### Table of melting point and maximum zone-centre phonon frequency without LO shift for crystals of space group Cmcm

For 8 crystals of space group Cmcm, the melting point and maximum zone-centre phonon frequency without LO shift were calculated with r2SCAN, using VASP 6.6.1, and are collected in the following table. Melting points come from a machine-learned potential, with a correction to r2SCAN.

```json
[
  {"crystal": "HfPd", "melting point (K)": 1519, "max. phonon at Γ, no LO shift (cm⁻¹)": 179.3},
  {"crystal": "YAg", "melting point (K)": 1194, "max. phonon at Γ, no LO shift (cm⁻¹)": 146.5},
  {"crystal": "LaAu", "melting point (K)": 1295, "max. phonon at Γ, no LO shift (cm⁻¹)": 120.6},
  {"crystal": "MoB", "melting point (K)": 2709, "max. phonon at Γ, no LO shift (cm⁻¹)": 697.5},
  {"crystal": "CaSi", "melting point (K)": 1595, "max. phonon at Γ, no LO shift (cm⁻¹)": 378.8},
  {"crystal": "HfAl", "melting point (K)": 1876, "max. phonon at Γ, no LO shift (cm⁻¹)": 406.9},
  {"crystal": "ScSi", "melting point (K)": 2114, "max. phonon at Γ, no LO shift (cm⁻¹)": 394.4},
  {"crystal": "HfPt", "melting point (K)": 2238, "max. phonon at Γ, no LO shift (cm⁻¹)": 157.0}
]
```

The maximum zone-centre phonon frequency without LO shift is highest for MoB (697.5 cm⁻¹) and lowest for LaAu (120.6 cm⁻¹). A tendency can be seen for the melting point to be higher where the maximum zone-centre phonon frequency without LO shift is higher. This does not hold for CaSi and HfPt. The maximum zone-centre phonon frequency without LO shift of CaSi is higher (378.8 cm⁻¹ against 157.0 cm⁻¹), but its melting point is lower, at 1595 K against 2238 K.